In this example we computed the net spin moment per atom and work function of 13 films with (11-20) faces. Every calculation used PBE and was run in VASP 6.6.1.

| crystal | crystal structure | film | net moment per atom (μB) | work function (eV) |
|---|---|---|---|---|
| TiNbN2(11-20) | P-6m2 | 7.3 Å | 0.06 | 4.0 |
| BaMnO3(11-20) | P6_3/mmc | 8.6 Å | 0.58 | 4.5 |
| Co2Ni3Cu2(11-20) | R3m | 5.0 Å | 0.79 | 4.4 |
| VMnN2(11-20) | R-3m | 4.3 Å | 0.84 | 4.2 |
| CoAg(11-20) | – | 8 Å, Ag at the surface | 0.87 | 4.2 |
| Co2NiPt3(11-20) | – | 8 Å, Ni at the surface | 0.97 | 4.9 |
| FeCo2Pt3(11-20) | – | 8 Å, Fe at the surface | 1.32 | 4.7 |
| Cr2SbAs(11-20) | P-6m2 | 7.6 Å | 1.45 | 4.6 |
| MnSb(11-20) | NiAs type | 4.1 Å | 1.52 | 4.4 |
| FeNi(11-20) | R-3m | 5.0 Å | 1.75 | 4.3 |
| CrTe(11-20) | NiAs type | 4.1 Å | 2.00 | 4.3 |
| FeCo(11-20) | R-3m | 3.8 Å | 2.28 | 4.2 |
| EuGdO2(11-20) | R3m | 3.8 Å | 3.60 | 2.7 |

Looking down the work function column, we found the largest value for Co2NiPt3(11-20) (4.9 eV) and the smallest for EuGdO2(11-20) (2.7 eV). We looked for a trend between the net spin moment per atom and the work function and did not find one in this table.